**Gap between filled and empty levels and defect formation energy for a set of point defects in crystals that contain sulfur**

What follows is a table of 17 point defects in crystals that contain sulfur with their gap between filled and empty levels and defect formation energy, each value calculated with PBE in VASP 6.6.1.

```
crystal     crystal structure                                                                   defect  gap between filled and empty levels (eV)  defect formation energy (eV)
MgZnSeS                  P3m1                      Zn vacancy (next to 3 S and 1 Se), cell of 47 atoms                                      0.00                          4.00
NiS                  P4_2/mmc                                         H interstitial, cell of 33 atoms                                      0.00                         -0.03
Cd2HgSeS2                P3m1                        Hg-on-Cd antisite (next to 4 S), cell of 24 atoms                                      0.00                          1.02
ZnHgTeS                  P3m1                                             Hg vacancy, cell of 35 atoms                                      0.00                          1.83
BaS                 rock salt                                        Li interstitial, cell of 33 atoms                                      0.00                          0.52
Hg2SeS                   P3m1                      Hg vacancy (next to 1 S and 3 Se), cell of 35 atoms                                      0.00                          2.01
In5CuSe4S4               Cmm2                      S vacancy (next to 1 Cu and 2 In), cell of 27 atoms                                      0.00                          1.66
MnCr2S4                spinel                                             Mn vacancy, cell of 27 atoms                                      0.00                          1.59
Ga2SeS                      –  Se-on-Ga antisite (next to 1 Ga, 1 S and 2 Se), sheet, cell of 36 atoms                                      0.18                          2.78
Ga3InS6                    R3                        In-on-Ga antisite (site 3 of 3), cell of 30 atoms                                      0.33                          0.11
ZrSn3S8                  R-3m                               S vacancy (next to 3 Sn), cell of 23 atoms                                      0.47                          0.88
HfSn2Se2S4                  –                       Se vacancy (next to 3 Sn), sheet, cell of 26 atoms                                      0.51                          0.75
MnS                    Cmc2_1                                              S vacancy, cell of 31 atoms                                      1.09                          3.70
SiGeS4                    I-4                                       Si-on-S antisite, cell of 30 atoms                                      1.27                          2.77
Ga2Se2S                    P1                                S vacancy (site 2 of 2), cell of 29 atoms                                      1.33                          2.56
Zn2SeS                   P3m1                         S-on-Se antisite (site 2 of 2), cell of 32 atoms                                      1.36                         -0.22
Sr4Se3S                 Pm-3m                                         S interstitial, cell of 33 atoms                                      2.24                          0.93
```

As far as this table goes, the defect formation energy shows no clear dependence on the gap between filled and empty levels. The highest defect formation energy belongs to the Zn vacancy in MgZnSeS and the lowest defect formation energy belongs to the S-on-Se antisite in Zn2SeS, with values of 4.00 eV and -0.22 eV.